# Table of films that contain hafnium with minimum direct gap, mean nearest-neighbour distance, surface energy and ionisation energy

The numbers below are calculated, not measured: minimum direct gap, mean nearest-neighbour distance, surface energy and ionisation energy for 6 films that contain hafnium, obtained with HSE06 in the unnamed code.

```
crystal        crystal structure    film  minimum direct gap (eV)  mean nearest-neighbour distance (Å)  surface energy (J/m²)  ionisation energy (eV)
Ba2HfSe4(100)             I4/mmm  10.2 Å                    2.213                                2.767                    0.3                    5.00
HfCu2Se3(110)               C2/m  11.2 Å                    1.801                                2.413                    0.5                    5.95
Hf2CN4(10-11)              P-3m1  14.2 Å                    3.883                                1.709                    1.0                    6.23
HfO2(110)                 P2_1/c   7.2 Å                    5.405                                2.011                    1.4                    7.01
HfGeO4(101)               I4_1/a   4.4 Å                    5.313                                1.788                    1.1                    8.11
ScHfTaO6(100)             P4_2nm   9.6 Å                    5.336                                1.950                    1.2                    8.85
```

As a rough rule, crystals with a larger minimum direct gap here also tend to have a higher surface energy, though not in every case. Ba2HfSe4(100) and HfCu2Se3(110) go against the trend. The minimum direct gap is larger for Ba2HfSe4(100) (2.213 eV versus 1.801 eV), but the surface energy of Ba2HfSe4(100) (0.3 J/m²) is lower than that of HfCu2Se3(110) (0.5 J/m²). If you take the 3 entries that contain oxygen, their minimum direct gap averages 5.351 eV. For the others the average is 2.632 eV.